### Table of minimum direct gap, electron affinity and ionisation energy for films that contain oxygen

This log entry collects the minimum direct gap, electron affinity and ionisation energy of 12 films that contain oxygen, calculated at the LDA level in CP2K. Relaxation of the structures was done separately, with r2SCAN, ahead of these runs.

| crystal | crystal structure | film | minimum direct gap (eV) | electron affinity (eV) | ionisation energy (eV) |
|---|---|---|---|---|---|
| Al2O3(100) | C2/m | 22.9 Å | 4.6 | 2.7 | 7.0 |
| ZrO2(110) | I4_1/amd | 5.7 Å | 3.8 | 3.2 | 7.0 |
| MgTiO3(0001) | R-3 | 9.2 Å | 3.6 | 2.5 | 6.0 |
| CaTiO3(001) | Pnma | 5.3 Å | 3.0 | 3.4 | 6.3 |
| ScOF(010) | P2_1/c | 7.7 Å | 2.9 | 1.3 | 4.2 |
| ScInO3(0001) | R-3 | 19.1 Å | 2.9 | 3.7 | 6.6 |
| TiO2(001) | C2/m | 18.8 Å | 2.7 | 4.8 | 7.2 |
| La2SO2(11-20) | P-3m1 | 8.0 Å | 2.5 | 2.0 | 4.3 |
| MgZnO2(010) | Cm | 6.5 Å | 2.0 | 3.9 | 5.9 |
| V2O5(010) | Pmmn | 17.4 Å | 1.4 | 6.0 | 6.9 |
| MgCd3O4(010) | Amm2 | 8.6 Å | 0.8 | 5.0 | 5.7 |
| GaAgO2(11-20) | R-3m | 9.0 Å | 0.6 | 5.0 | 5.7 |

The largest minimum direct gap in the table belongs to Al2O3(100) (4.6 eV), the smallest minimum direct gap to GaAgO2(11-20) (0.6 eV). As a rule, though with exceptions, the minimum direct gap is smaller in crystals whose electron affinity is larger. An exception is CaTiO3(001) against La2SO2(11-20). Its electron affinity is larger (3.4 eV against 2.0 eV), yet its minimum direct gap is larger (3.0 eV against 2.5 eV).